The table below lists the bulk modulus, formation energy and density of 12 crystals that contain gold, all calculated with PBEsol in the unnamed plane-wave code.

| crystal | structure | bulk modulus (GPa) | formation energy (eV/atom) | density (g/cm³) |
|---|---|---|---|---|
| Cu3Au | Cu3Au type | 171 | -0.04 | 12.6 |
| Mg4AgAu3 | Im-3m | 88 | -0.52 | 9.5 |
| AuSnSb | P2_13 | 83 | -0.15 | 9.9 |
| AuSn3 | Cu3Au type | 71 | 0.00 | 9.7 |
| AuPdSnSb | P3m1 | 105 | -0.33 | 10.6 |
| CdAu5 | F-43m | 137 | 0.05 | 16.3 |
| CaCuAuSn2 | P2/c | 70 | -0.43 | 8.0 |
| NiAu2Sn3 | R-3c | 102 | -0.20 | 10.9 |
| NiAu5Sn6 | R-3 | 94 | -0.21 | 11.3 |
| Au4W | I4/m | 207 | 0.37 | 19.4 |
| Cu2AuPdSn2 | I4mm | 123 | -0.21 | 10.9 |
| Al2Au | CdI2 type | 102 | -0.24 | 8.3 |

Among these crystals, Au4W has the highest bulk modulus (207 GPa). The lowest value, 70 GPa, is found for CaCuAuSn2. As a general pattern, the bulk modulus tends to be higher where the density is higher. Some crystals may not follow it. Not every pair follows it. Compare AuSnSb and Al2Au: the density of AuSnSb is 9.9 g/cm³, that of Al2Au is 8.3 g/cm³, but for the bulk modulus we find 83 GPa for AuSnSb and 102 GPa for Al2Au, so the bulk modulus of AuSnSb is lower. Another counterexample comes from NiAu5Sn6 and AuPdSnSb. If you look at the density, NiAu5Sn6 has the higher value (11.3 g/cm³ against 10.6 g/cm³). Now look at the bulk modulus. Here NiAu5Sn6 has 94 GPa and AuPdSnSb has 105 GPa, so the bulk modulus of NiAu5Sn6 is lower than that of AuPdSnSb. If we average separately, the 7 crystals that contain tin reach a mean bulk modulus of 93 GPa, and the rest reach 141 GPa.